## Table of change in volume per atom and distance to the site's neighbours for point defects in crystals that contain niobium

The table below lists change in volume per atom and distance to the site's neighbours for 12 point defects in crystals that contain niobium. All values were calculated with PBE in GPAW.

```
crystal    crystal structure                      defect  change in volume (%)  mean distance to neighbours (Å)
TiNb2C3                P-3m1                     16.7% N                  -0.7                           2.2370
TaNb2P3                   C2                    8.33% Mo                  -0.5                           2.5135
TaNbCo6               P4/mmm   W-doped, cell of 32 atoms                  -0.5                           2.5423
Nb6AlIn                 Pm-3                    16.7% Ta                   0.2                           3.0468
Ta2NbVC2                P3m1                    16.7% Ti                   0.5                           2.1465
TaNb5N6                 Pmm2                      10% Hf                   0.8                           2.2687
NbWSi4                  C2/m                    12.5% Ga                   1.9                           2.6997
Ta2Nb3CN4               P3m1  Si-doped, cell of 40 atoms                   2.5                           2.3783
NbSiAs                P4/nmm  In-doped, cell of 24 atoms                   2.5                           2.6775
TiNbAl6                 Cmmm                    16.7% Sn                   5.2                           2.8928
Na2TaNbO6                 C2                      25% Hg                   5.5                           2.7325
NbVCN                    R3m                      25% Sb                   6.7                           2.2152
```

The change in volume per atom ranges from -0.7 % for TiNb2C3 with 16.7% N to 6.7 % for NbVCN with 25% Sb. In this set, the distance to the site's neighbours doesn't follow the change in volume per atom in any clear direction.